The table lists distance to the site's neighbours and change in volume per atom for 13 cadmium-doped crystals. All values were calculated with PBE+D3(BJ) in GPAW 26.7.0.

```
crystal,crystal structure,defect,mean distance to neighbours (Å),change in volume (%)
Al4SeS3,P3m1,"Cd-doped, cell of 32 atoms",2.538,0.10
InBrO,Pmmn,"Cd-doped, cell of 24 atoms",2.312,0.21
Ga3Te2Se,C2/m,"Cd-doped, cell of 36 atoms",2.714,-0.12
Ga4Te3Se,P3m1,"Cd-doped, cell of 32 atoms",2.710,-0.17
GaTlTeSe,P-6m2,"Cd-doped, cell of 32 atoms",2.725,0.55
GaInSe2,R3m,"Cd-doped, cell of 28 atoms",2.683,0.43
GaS,P6_3/mmc,"Cd-doped, −2.25% biaxial strain in the (0001) plane, cell of 32 atoms",2.491,-1.04
Ga3InSe2S2,P3m1,"Cd-doped, cell of 32 atoms",2.532,0.65
In2SeS,P-6m2,"Cd-doped, cell of 32 atoms",2.657,-0.53
Ga4Se3S,P3m1,"Cd-doped, cell of 32 atoms",2.581,-0.08
GaTe,P6_3/mmc,"Cd-doped, cell of 32 atoms",2.716,0.12
Sb2SeSI2,Pmn2_1,"Cd-doped, cell of 24 atoms",2.708,-0.23
Ga3InTeSe3,P3m1,"Cd-doped, cell of 32 atoms",2.753,-1.16
```

- At 0.65 %, the change in volume per atom of Cd-doped Ga3InSe2S2 is the largest here. The change in volume per atom of Cd-doped Ga3InTeSe3, -1.16 %, is the smallest.
- No clear link between distance to the site's neighbours and change in volume per atom appears in these data.
- For distance to the site's neighbours, Cd-doped GaTlTeSe and Cd-doped Sb2SeSI2 are close, at 2.725 Å and 2.708 Å. For change in volume per atom they are far apart, at 0.55 % and -0.23 %.